The distance to the site's neighbours and change in volume per atom of point defects in crystals that contain sulfur

For 10 point defects in crystals that contain sulfur, the table gives the distance to the site's neighbours and change in volume per atom. These are calculated values, obtained with MACE-MPA-0+D3(BJ) in MACE.

```
crystal,crystal structure,defect,mean distance to neighbours (Å),change in volume (%)
In2SeS,P3m1,"Zn-doped, cell of 32 atoms",2.5270,-0.5
WMoS4,Pmmn,25% Al,2.3878,0.5
Mo4Se5S3,Cm,"W-doped, cell of 24 atoms",2.5054,0.5
HfS2,CdI2 type,"Rh-doped, cell of 27 atoms",2.4416,-2.5
MoS2,P6_3/mmc,"I-doped, cell of 24 atoms",2.7378,4.2
TiS3,P2_1/m,"8.33% Cl, +0.75% biaxial strain in the (001) plane",2.5115,1.6
Ga4Se3S,P3m1,6.25% Pb,2.6831,1.0
Sn2SeS3,P3m1,16.7% Bi,2.9938,2.5
WMoSe2S2,P-6m2,"12.5% As, +1.5% biaxial strain in the (0001) plane",2.5546,0.3
GaS,P6_3/mmc,"Zn-doped, +0.8% biaxial strain in the (0001) plane, cell of 32 atoms",2.3874,-0.5
```

There is a tendency for the change in volume per atom and the distance to the site's neighbours to rise together, so a larger change in volume per atom usually comes with a larger distance to the site's neighbours. The trend does not hold for WMoS4 with 25% Al and Zn-doped In2SeS. With 0.5 % against -0.5 %, WMoS4 with 25% Al has the larger change in volume per atom, and still its distance to the site's neighbours, at 2.3878 Å, is smaller than that of Zn-doped In2SeS, at 2.5270 Å.

A second exception is TiS3 with 8.33% Cl against WMoSe2S2 with 12.5% As: TiS3 with 8.33% Cl has the larger change in volume per atom (1.6 % against 0.3 %), yet its distance to the site's neighbours of 2.5115 Å is smaller than the 2.5546 Å of WMoSe2S2 with 12.5% As. If we split the table, the 5 crystals that contain selenium come to a mean distance to the site's neighbours of 2.6528 Å, compared with 2.4932 Å for the remaining ones.